Calculated volume per atom, longitudinal speed of sound and transverse speed of sound for crystals of space group C2 that contain phosphorus

The table below lists the volume per atom, longitudinal speed of sound and transverse speed of sound of 11 crystals of space group C2 that contain phosphorus, all calculated with GFN1-xTB in tblite 0.8.0.

```
crystal,volume per atom (Å³),longitudinal speed of sound (km/s),transverse speed of sound (km/s)
B5As2P3,12.396,9.176,5.772
Al5As2P3,21.433,6.282,3.445
Al2AsP,21.460,6.056,3.276
Al4GaInAs2P4,22.449,5.547,2.894
Al2Ga4As3P3,22.516,5.086,2.882
Al2Ga2SbAsP2,23.105,5.168,2.748
AlGa3In2P6,23.204,5.513,2.984
AlGa2In2P5,23.478,5.444,2.895
Al3GaIn6P10,24.392,5.285,2.727
In7As2P5,26.960,4.319,2.074
In5As2P3,27.103,4.215,2.035
```

A higher longitudinal speed of sound is usually found in the crystals with a higher transverse speed of sound, although not in every case. The tendency does not hold for Al2Ga4As3P3 and Al3GaIn6P10. The transverse speed of sound of Al2Ga4As3P3 is higher, 2.882 km/s compared with 2.727 km/s, but its longitudinal speed of sound, 5.086 km/s, is lower than that of Al3GaIn6P10, 5.285 km/s. If we split the table into the 6 crystals that contain indium and the rest, the mean longitudinal speed of sound comes out at 5.054 km/s and 6.354 km/s respectively. B5As2P3 has the highest longitudinal speed of sound in the table, at 9.176 km/s, and In5As2P3 has the lowest longitudinal speed of sound, at 4.215 km/s.